## Estimated Vickers hardness and longitudinal speed of sound of crystals that contain aluminium

The table below gives the calculated estimated Vickers hardness and longitudinal speed of sound of 16 crystals that contain aluminium, obtained with MACE-MPA-0 in MACE.

```
crystal       structure  estimated Vickers hardness (GPa)  longitudinal speed of sound (km/s)
AlGa2InSb3P          Pm                               3.6                               4.085
AlGaIn3As5          R3m                               3.5                               4.155
AlGaIn4As6           Cm                               3.5                               4.164
Al3InSb4           Pmm2                               3.4                               4.166
AlGa3InSbAs4         Cm                               4.0                               4.306
Al2Ga3Sb2As3        R3m                               3.9                               4.390
AlGa2SbAs2           Pm                               4.3                               4.488
AlGa2In2P5          R3m                               5.5                               5.624
Al4B2As5P            Cm                               5.1                               5.688
Al4SbAs2P           R3m                               5.0                               5.799
Al3GaIn2P6         P31m                               5.8                               6.253
AlGaBP3          C222_1                               6.7                               6.806
AlGaInN3           Imm2                              12.1                               6.862
AlGaInN3             Cc                              13.0                               7.031
Al4GaP5           I-4m2                               6.6                               7.525
AlGaB4N6             Pm                              22.5                              10.806
```

In most cases a crystal with a higher longitudinal speed of sound also has a higher estimated Vickers hardness. Not every pair fits. Al3InSb4 has a longitudinal speed of sound of 4.166 km/s and AlGa2InSb3P one of 4.085 km/s, yet the estimated Vickers hardness of Al3InSb4 (3.4 GPa) is lower than that of AlGa2InSb3P (3.6 GPa). At the top end, AlGaB4N6 reaches a longitudinal speed of sound of 10.806 km/s, and at the bottom end AlGa2InSb3P has 4.085 km/s. These calculations say nothing about whether every crystal here can be made, and some are known only on paper.